# Calculated Debye temperature, mean nearest-neighbour distance, formation energy and elastic constant C44 for crystals of space group I4mm

For each of 10 crystals of space group I4mm, the table gives the Debye temperature, mean nearest-neighbour distance, formation energy and elastic constant C44 as calculated with PET-OMat-S in UPET.

```
crystal     elastic Debye temperature (K)  mean nearest-neighbour distance (Å)  formation energy (eV/atom)  C44 (GPa)
Cu2Au2SnSb                            192                               2.7204                      -0.072      28.02
TiCu2AgW                              285                               2.7080                       0.223      78.71
Ni6SiTe2                              317                               2.4684                      -0.281      57.39
BaAl3Cu                               320                               2.7579                      -0.220      46.20
NiCu3Ru                               363                               2.5220                       0.166      94.53
NiCuRu                                409                               2.5315                       0.173     124.61
AlRhRu                                410                               2.5776                      -0.404     148.01
MnFeNi                                417                               2.4768                       0.023     101.36
MnCoNi                                513                               2.4293                       0.036     159.41
HfTiNbN3                              541                               2.1551                      -1.519      71.16
```

- The mean nearest-neighbour distance and the Debye temperature broadly run in opposite directions: crystals with a larger mean nearest-neighbour distance generally have a lower Debye temperature.
- Compare AlRhRu with Ni6SiTe2: the mean nearest-neighbour distance is 2.5776 Å against 2.4684 Å, so larger for AlRhRu, while the Debye temperature of AlRhRu is higher, 410 K against 317 K.
- The 5 crystals that contain copper have a mean Debye temperature of 314 K, against 440 K for the others.